Band gaps in a set of crystals that contain selenium

The band gaps shown here for 7 crystals that contain selenium were obtained by calculation, with PBEsol as the method and FLEUR MaX-R8.1 as the program. For the structures themselves we relied on a previous relaxation with PBE. The column for mean atomic mass is determined by the formula alone, not by the calculations.

| crystal | band gap (eV) | mean atomic mass (u) |
|---|---|---|
| Mg2SeS (P-4m2) | 2.6 | 39.9 |
| MgBeSe2 (P6_3mc) | 2.5 | 47.8 |
| Mg5Te3Se2 (C2/m) | 0.8 | 66.2 |
| Ni2TeSe (P-6m2) | 0.0 | 81.0 |
| SrSnSe2 (R-3m) | 1.0 | 91.1 |
| GaTlSeS (P4/mmm) | 0.0 | 96.3 |
| InTlSeS (P4/mmm) | 0.0 | 107.6 |

There is an inverse tendency here: a higher mean atomic mass usually comes with a smaller band gap. One exception is SrSnSe2 compared with Mg5Te3Se2. Although the mean atomic mass of SrSnSe2 is higher, at 91.1 u against 66.2 u, its band gap of 1.0 eV is larger than the 0.8 eV of Mg5Te3Se2. As a rule, band gaps from PBEsol fall below the measured ones.